The table below lists the effective hole mass, formation energy and effective electron mass of 10 crystals of four elements, all of which were calculated with PBEsol in SIESTA.

| crystal | structure | hole mass (mₑ) | formation energy (eV/atom) | electron mass (mₑ) |
|---|---|---|---|---|
| Mg3ZnSi2O8 | R-3m | 1.37 | -2.74 | 0.34 |
| Sc2GaInO6 | P-3m1 | 0.66 | -2.62 | 0.28 |
| Mg4PTe2Br | Pmm2 | 0.70 | -0.79 | 0.19 |
| Al4Ga3In3Sb10 | Pm | 0.09 | -0.10 | 0.03 |
| SrCaCd4P4 | C2/m | 0.17 | -0.62 | 0.10 |
| Y2Sc3InN6 | P3m1 | 0.41 | -1.83 | 0.31 |
| ScAlAsP | Cc | 1.15 | -0.65 | 2.10 |
| ZnCd5SeS5 | P3m1 | 0.39 | -0.68 | 0.12 |
| Al2InSbAs2 | Imm2 | 0.12 | -0.25 | 0.06 |
| Ta2AgBiO7 | P4/mmm | 0.85 | -2.03 | 0.95 |

The highest formation energy in the table belongs to Al4Ga3In3Sb10 (-0.10 eV/atom), and the lowest to Mg3ZnSi2O8 (-2.74 eV/atom). As the effective hole mass becomes larger, the formation energy generally becomes lower, though a few crystals may depart from this pattern. The comparison between ScAlAsP and Sc2GaInO6 runs the other way. Although the effective hole mass of ScAlAsP is larger, at 1.15 mₑ against 0.66 mₑ, its formation energy is higher, at -0.65 eV/atom against -2.62 eV/atom. The 3 crystals that contain oxygen have a mean formation energy of -2.46 eV/atom, against -0.70 eV/atom for the remaining ones. The calculations do not establish that all of these crystals can be made, and some of them are purely hypothetical.